**Calculated elastic constant C44 and formation energy of crystals that contain germanium**

We calculated the elastic constant C44 and formation energy of 8 crystals that contain germanium with vdW-DF-cx in SIESTA 5.4.2 and give the results in the table. The mean atomic mass is read off the formula, so it does not depend on the calculations.

| crystal | C44 (GPa) | mean atomic mass (u) | formation energy (eV/atom) |
|---|---|---|---|
| SrMgGe (half-Heusler) | 11 | 61.52 | -0.51 |
| ZnGeN2 (R3m) | 70 | 41.51 | -0.34 |
| BaMgGe (half-Heusler) | 3 | 78.09 | -0.44 |
| CaMgGe (half-Heusler) | 22 | 45.67 | -0.56 |
| SiGe (zinc blende) | 67 | 50.36 | 0.03 |
| GePbO2 (P4mm) | 28 | 77.96 | -1.25 |
| GeSnPb2 (P-4m2) | 20 | 151.44 | 0.26 |
| GeSnO2 (P4mm) | 25 | 55.83 | -1.28 |

In most cases a crystal whose elastic constant C44 is higher than another's has a mean atomic mass that is lower. GePbO2 and CaMgGe go the other way. Although the elastic constant C44 of GePbO2 is higher (28 GPa versus 22 GPa), its mean atomic mass of 77.96 u is higher than the 45.67 u found for CaMgGe. For CaMgGe 22 GPa, SrMgGe 11 GPa, BaMgGe 3 GPa, where one element moves down its group, the elastic constant C44 goes down at each step.